Table of band gaps for crystals that contain oxygen

Calculated values, PBEsol in FLEUR: band gaps for 10 crystals that contain oxygen, one row per crystal. I used structures relaxed beforehand with PBE. The mean atomic mass is not a result of the calculations. It follows from the formula.

| crystal | structure | band gap (eV) | mean atomic mass (u) |
|---|---|---|---|
| LaAlO3 | I4/mcm | 3.460 | 43 |
| HfSnO4 | Pnc2 | 2.695 | 60 |
| CaTi2PbO6 | P4/mmm | 1.848 | 44 |
| NaCoO2 | R-3m | 0.772 | 28 |
| Cd2SnO4 | Pbam | 0.298 | 58 |
| LaO | rock salt | 0.000 | 77 |
| TiO | rock salt | 0.000 | 32 |
| CaCdO2 | P4/mmm | 0.000 | 46 |
| TiCrO2 | P-3m1 | 0.000 | 33 |
| Mn6Cu2CO | P4/mmm | 0.000 | 48 |

In these crystals the band gap and the mean atomic mass look unrelated.